Maximum zone-centre phonon frequency without LO shift, formation energy and density of crystals that contain hafnium: calculated values

Below, 13 crystals that contain hafnium are listed together with their maximum zone-centre phonon frequency without LO shift, formation energy and density, which were obtained from SevenNet-0 calculations in SevenNet.

```json
[
  {"crystal": "HfNb2VN4", "structure": "P2/m", "max. phonon at Γ, no LO shift (cm⁻¹)": 537, "formation energy (eV/atom)": -1.136, "density (g/cm³)": 9.2},
  {"crystal": "ZrHf5N6", "structure": "C2/m", "max. phonon at Γ, no LO shift (cm⁻¹)": 478, "formation energy (eV/atom)": -1.777, "density (g/cm³)": 12.5},
  {"crystal": "HfAg3", "structure": "Cu3Au type", "max. phonon at Γ, no LO shift (cm⁻¹)": 149, "formation energy (eV/atom)": 0.019, "density (g/cm³)": 11.2},
  {"crystal": "HfNb2N3", "structure": "Immm", "max. phonon at Γ, no LO shift (cm⁻¹)": 445, "formation energy (eV/atom)": -1.243, "density (g/cm³)": 9.9},
  {"crystal": "ZrHfCd2O6", "structure": "I4/m", "max. phonon at Γ, no LO shift (cm⁻¹)": 819, "formation energy (eV/atom)": -2.388, "density (g/cm³)": 7.4},
  {"crystal": "ZrHfSO", "structure": "P3m1", "max. phonon at Γ, no LO shift (cm⁻¹)": 326, "formation energy (eV/atom)": -1.745, "density (g/cm³)": 8.8},
  {"crystal": "BaHfTi2O6", "structure": "P4/mmm", "max. phonon at Γ, no LO shift (cm⁻¹)": 799, "formation energy (eV/atom)": -2.766, "density (g/cm³)": 6.9},
  {"crystal": "Hf2TiCN2", "structure": "P3m1", "max. phonon at Γ, no LO shift (cm⁻¹)": 574, "formation energy (eV/atom)": -1.542, "density (g/cm³)": 10.9},
  {"crystal": "Hf5TaN6", "structure": "Amm2", "max. phonon at Γ, no LO shift (cm⁻¹)": 638, "formation energy (eV/atom)": -1.655, "density (g/cm³)": 13.9},
  {"crystal": "Zr2HfSiO8", "structure": "Amm2", "max. phonon at Γ, no LO shift (cm⁻¹)": 791, "formation energy (eV/atom)": -3.031, "density (g/cm³)": 6.3},
  {"crystal": "Zr3HfN4", "structure": "Cmmm", "max. phonon at Γ, no LO shift (cm⁻¹)": 482, "formation energy (eV/atom)": -1.732, "density (g/cm³)": 8.7},
  {"crystal": "BaSc2HfO6", "structure": "I-42m", "max. phonon at Γ, no LO shift (cm⁻¹)": 699, "formation energy (eV/atom)": -3.253, "density (g/cm³)": 6.4},
  {"crystal": "SrHfAl2O6", "structure": "I-42m", "max. phonon at Γ, no LO shift (cm⁻¹)": 746, "formation energy (eV/atom)": -3.063, "density (g/cm³)": 6.7}
]
```

The maximum zone-centre phonon frequency without LO shift ranges from 149 cm⁻¹ for HfAg3 to 819 cm⁻¹ for ZrHfCd2O6. Where the maximum zone-centre phonon frequency without LO shift is higher, the formation energy is mostly lower. Against the trend, a higher maximum zone-centre phonon frequency without LO shift is found for HfNb2VN4 than for ZrHfSO (537 cm⁻¹ and 326 cm⁻¹), whereas the formation energy of HfNb2VN4 is higher: −1.136 eV/atom, compared with −1.745 eV/atom. The mean maximum zone-centre phonon frequency without LO shift is 697 cm⁻¹ for the 6 crystals that contain oxygen and 472 cm⁻¹ for all others.